For 6 crystals of space group P4/nmm, the table reports lattice parameter a, density and maximum zone-centre phonon frequency without LO shift. All entries come from rev-vdW-DF2 calculations run in Quantum ESPRESSO 7.5.

```
crystal,a (Å),density (g/cm³),"max. phonon at Γ, no LO shift (cm⁻¹)"
SnS,4.89,4.97,196.43
GeO,3.61,5.16,470.95
GeSnO2,3.73,5.78,522.40
SnSe,5.15,5.92,127.25
SnO,3.85,6.23,442.40
BiBrO,3.95,7.91,448.81
```

Among all entries, GeSnO2 shows the highest maximum zone-centre phonon frequency without LO shift (522.40 cm⁻¹) and SnSe the lowest (127.25 cm⁻¹). Crystals with a higher maximum zone-centre phonon frequency without LO shift mostly have a smaller lattice parameter a, though there are exceptions. Consider GeSnO2 and GeO. Although the maximum zone-centre phonon frequency without LO shift of GeSnO2 is higher (522.40 cm⁻¹ against 470.95 cm⁻¹), its lattice parameter a is larger: 3.73 Å against 3.61 Å.